The following table gives maximum atomic spin moment and distance to the site's neighbours for 10 antimony-doped crystals that contain nitrogen. These are calculated values, obtained with VASP at the PBE level.

```
crystal    crystal structure                                                                defect  max. spin moment of an atom (μB)  mean distance to neighbours (Å)
CaLi3MnN3                R-3                                            Sb-doped, cell of 32 atoms                              2.32                            2.504
HfGeSn2N4                 Cm                                            Sb-doped, cell of 32 atoms                              0.13                            2.130
Si3Ge3N8                  C2                                            Sb-doped, cell of 28 atoms                              0.17                            2.105
LiSi2N3               Cmc2_1                                            Sb-doped, cell of 36 atoms                              0.24                            2.082
SiGeN2O                 P2_1                                            Sb-doped, cell of 30 atoms                              0.20                            2.073
Si5GeN8                 R-3m                                            Sb-doped, cell of 56 atoms                              0.19                            2.063
Si2N2O                Cmc2_1                                            Sb-doped, cell of 30 atoms                              0.21                            2.057
Si3N4                   P31c                                            Sb-doped, cell of 28 atoms                              0.22                            2.045
Si2GeN4                   Pm                                            Sb-doped, cell of 28 atoms                              0.19                            2.027
ZnSiN2                  P3m1  Sb-doped, +1.2% biaxial strain in the (0001) plane, cell of 36 atoms                              0.15                            1.975
```

Sb-doped CaLi3MnN3 shows the largest distance to the site's neighbours in the table, at 2.504 Å, whilst Sb-doped ZnSiN2 shows the smallest, at 1.975 Å. No clear trend links distance to the site's neighbours with maximum atomic spin moment across these crystals.